Results for crystals of three elements: density of states near the Fermi level and Fermi velocity

For 7 crystals of three elements, I calculated the density of states near the Fermi level and Fermi velocity with LDA in PySCF 2.15.1, and the results are in the table below. Before these calculations, I relaxed the structures with r2SCAN. Unlike the other columns, the mean atomic mass is simply worked out from the formula.

```
crystal          mean atomic mass (u)  DOS within 0.2 eV of the Fermi level (states/eV per atom)  mean Fermi velocity (×10⁵ m/s)
Rh2WMo (P4/mmm)                 121.4                                                       0.48                           7.081
NbPt2Mo (Pmm2)                  144.8                                                       0.52                           5.071
Pt2WMo (P4/mmm)                 167.5                                                       0.81                           4.179
Pt2WMo (Pmm2)                   167.5                                                       0.69                           3.738
Fe2CoGe (F-43m)                  60.8                                                       0.64                           3.314
Fe2CoSn (F-43m)                  72.3                                                       0.81                           3.203
Fe2CoPb (F-43m)                  94.5                                                       0.90                           2.961
```

In terms of Fermi velocity, the range runs from 2.961 ×10⁵ m/s for Fe2CoPb up to 7.081 ×10⁵ m/s for Rh2WMo. Broadly speaking, a crystal with a higher density of states near the Fermi level has a lower Fermi velocity, but the pattern is not strict. Pt2WMo (P4/mmm) and Fe2CoGe go the other way. The density of states near the Fermi level is 0.81 states/eV per atom for Pt2WMo (P4/mmm) and 0.64 states/eV per atom for Fe2CoGe, so higher for Pt2WMo (P4/mmm), but the Fermi velocity of Pt2WMo (P4/mmm) is higher, 4.179 ×10⁵ m/s against 3.314 ×10⁵ m/s. On average, the Fermi velocity is 3.159 ×10⁵ m/s for the 3 crystals that contain iron and 5.017 ×10⁵ m/s for the others. Each step down the group in Fe2CoGe 3.314 ×10⁵ m/s, Fe2CoSn 3.203 ×10⁵ m/s, Fe2CoPb 2.961 ×10⁵ m/s gives a lower value of the Fermi velocity.